Calculations with r2SCAN+D3(BJ), run in VASP, supplied the band gap, energy above the bulk and work function of the 6 sheets that contain sulfur collected in the table below.

| crystal | form | band gap (eV) | energy above the bulk (J/m²) | work function (eV) |
|---|---|---|---|---|
| NbS2 | 3 layers | 0.000 | 0.468 | 6.253 |
| TiSnSe3S | 2 layers | 0.000 | 0.335 | 6.029 |
| TaNbPdS6 | single layer | 0.000 | 0.434 | 5.681 |
| Nb2PdSe2S4 | 2 layers | 0.000 | 0.456 | 5.429 |
| Ta3NbS8 | 2 layers | 0.000 | 0.470 | 5.250 |
| Hf3TaSe6S2 | 2 layers | 0.000 | 0.389 | 5.032 |

At one end of the range stands Ta3NbS8, whose energy above the bulk of 0.470 J/m² is the highest here. At the other end is TiSnSe3S, with 0.335 J/m². No consistent relation between the work function and the energy above the bulk emerges from these values. A mean energy above the bulk of 0.393 J/m² for the 3 crystals that contain selenium stands against 0.457 J/m² for all the others.